This table contains 12 crystals that contain cadmium. Their volume per atom and density were not taken from experiment but calculated with SevenNet-0 in SevenNet. The mean atomic mass listed in the table follows from the formula of each crystal rather than from the computed results.

\begin{tabular}{lrrrr}
\hline
crystal & structure & volume per atom (Å³) & mean atomic mass (u) & density (g/cm³) \\
\hline
HfCdO3 & R3c & 13.102 & 68 & 8.6 \\
Zn2CdO3 & P3m1 & 13.846 & 49 & 5.8 \\
ZrCdCu2 & Heusler & 16.448 & 83 & 8.3 \\
LiCdF3 & cubic perovskite & 17.201 & 35 & 3.4 \\
Cd2SeS & P-6m2 & 22.587 & 84 & 6.2 \\
Mg3CdS4 & Amm2 & 24.899 & 39 & 2.6 \\
Zn2Cd2TeSe3 & Cm & 28.118 & 90 & 5.3 \\
Cd5Te2Se2S & R3m & 31.623 & 101 & 5.3 \\
CdPb5Te6 & C2/m & 34.273 & 160 & 7.7 \\
Cd4Te3Se & P-43m & 34.732 & 114 & 5.4 \\
Cd10Hg2Te10SeS & P1 & 35.027 & 121 & 5.8 \\
Cd3HgTe4 & Pm & 36.576 & 131 & 5.9 \\
\hline
\end{tabular}

Of all entries, Cd3HgTe4 has the largest volume per atom, at 36.576 Å³, and HfCdO3 the smallest, at 13.102 Å³. For most crystals in the table, a higher mean atomic mass is accompanied by a larger volume per atom. Against this tendency, the volume per atom of HfCdO3 (13.102 Å³) is smaller than that of LiCdF3 (17.201 Å³), even though the mean atomic mass of HfCdO3 (68 u) is higher than that of LiCdF3 (35 u).